# Distance to the site's neighbours and change in volume per atom across point defects in crystals that contain oxygen

For 8 point defects in crystals that contain oxygen, I give the distance to the site's neighbours and change in volume per atom below. These are calculated values, obtained with MACE-MPA-0 as implemented in MACE 0.3.16.

```
crystal     crystal structure                      defect  mean distance to neighbours (Å)  change in volume (%)
NaLiNb2O6                  R3                    12.5% Ti                             1.85                 -0.49
RhIrO4                   Cmmm  Fe-doped, cell of 24 atoms                             2.02                 -0.04
MgZnO2                   P3m1                     5.56% N                             1.96                  0.14
ScIn2Cu3O6              P-3m1  Pb-doped, cell of 36 atoms                             2.29                  1.87
WO3                      Cmcm                      25% Nb                             2.00                  2.10
Ba2SrTi3O9                 Cm  Zr-doped, cell of 30 atoms                             2.06                  2.42
GaInO3               P6_3/mmc                      25% Pb                             2.32                  3.08
Zr3HfO8                 I-42m                     16.7% Y                             2.29                  4.40
```

Of all entries, Zr3HfO8 with 16.7% Y shows the largest change in volume per atom, 4.40 %. At the other end is NaLiNb2O6 with 12.5% Ti, with -0.49 %. The change in volume per atom and the distance to the site's neighbours tend to rise together in this table. Zr-doped Ba2SrTi3O9 and Pb-doped ScIn2Cu3O6 do not fit the tendency. With 2.42 % against 1.87 %, Zr-doped Ba2SrTi3O9 has the larger change in volume per atom, while its distance to the site's neighbours of 2.06 Å is smaller than the 2.29 Å of Pb-doped ScIn2Cu3O6.